**Density, formation energy and mean nearest-neighbour distance of crystals that contain tellurium**

We calculate the density, formation energy and mean nearest-neighbour distance of 14 crystals that contain tellurium with PBE, running CP2K, and collect the results in this table.

| crystal | structure | density (g/cm³) | formation energy (eV/atom) | mean nearest-neighbour distance (Å) |
|---|---|---|---|---|
| MoTe2S9 | Cmmm | 3.040 | 0.312 | 2.3584 |
| GeSb2Te2Se2 | Pmm2 | 5.475 | -0.075 | 2.7519 |
| Hg8Te3Se2S3 | Pm | 7.317 | -0.155 | 2.6893 |
| AgInTe2 | R3m | 5.588 | -0.231 | 2.8069 |
| HgCdTe2 | P3m1 | 6.347 | -0.302 | 2.8881 |
| ZnCdHgTe3 | Imm2 | 6.093 | -0.360 | 2.7950 |
| HgSnPb4Te6 | P-3m1 | 7.753 | -0.385 | 3.2191 |
| Cd4Hg4TeSe4S3 | Imm2 | 6.235 | -0.418 | 2.6390 |
| Sn2Pb2TeSeS2 | Pmm2 | 6.312 | -0.435 | 2.9191 |
| Pb2TeSe | P2/m | 7.897 | -0.478 | 3.1623 |
| MgSnPb4Te6 | P-3m1 | 7.090 | -0.487 | 3.2107 |
| Zn8TeSe3S4 | P3m1 | 4.645 | -0.738 | 2.4141 |
| Y2TeS2 | I4_1md | 3.195 | -1.578 | 2.6868 |
| Sc2TeO2 | I4/mmm | 5.027 | -2.752 | 2.3447 |

The data show a tendency for the mean nearest-neighbour distance to follow the density, so crystals with a higher density mostly show a larger mean nearest-neighbour distance. Hg8Te3Se2S3 and AgInTe2 run against this tendency: Hg8Te3Se2S3 has the higher density (7.317 g/cm³ against 5.588 g/cm³), yet its mean nearest-neighbour distance is smaller (2.6893 Å against 2.8069 Å). The mean nearest-neighbour distance ranges from 2.3447 Å for Sc2TeO2 to 3.2191 Å for HgSnPb4Te6.